Below, the mean nearest-neighbour distance and density are listed for 11 crystals of space group R-3m that contain molybdenum. These values were obtained from calculations with PET-OMAD-S in UPET 0.3.1. The column with the mean atomic mass is given by the formula alone and is not a calculated result.

| crystal | mean nearest-neighbour distance (Å) | mean atomic mass (u) | density (g/cm³) |
|---|---|---|---|
| NaMoO2 | 2.1621 | 37.73 | 6.134 |
| WMoO6 | 1.8986 | 46.97 | 5.691 |
| ZrMoN2 | 2.2001 | 53.80 | 8.340 |
| Mo3Sb2 | 2.7332 | 106.27 | 9.276 |
| TiMoN2 | 2.1033 | 42.96 | 7.463 |
| Ta2MoB6 | 1.9752 | 58.08 | 10.835 |
| ReMo | 2.7710 | 141.08 | 15.570 |
| Nb2V3Mo | 2.6471 | 72.43 | 7.930 |
| VMo2B6 | 1.9319 | 34.19 | 6.817 |
| TiMo3 | 2.6928 | 83.93 | 9.139 |
| TaMoC2 | 2.1928 | 75.23 | 11.831 |

A tendency can be seen for the mean nearest-neighbour distance to be larger where the mean atomic mass is higher. This does not hold for WMoO6 and NaMoO2. The mean atomic mass of WMoO6 is higher (46.97 u against 37.73 u), but its mean nearest-neighbour distance is smaller, at 1.8986 Å against 2.1621 Å.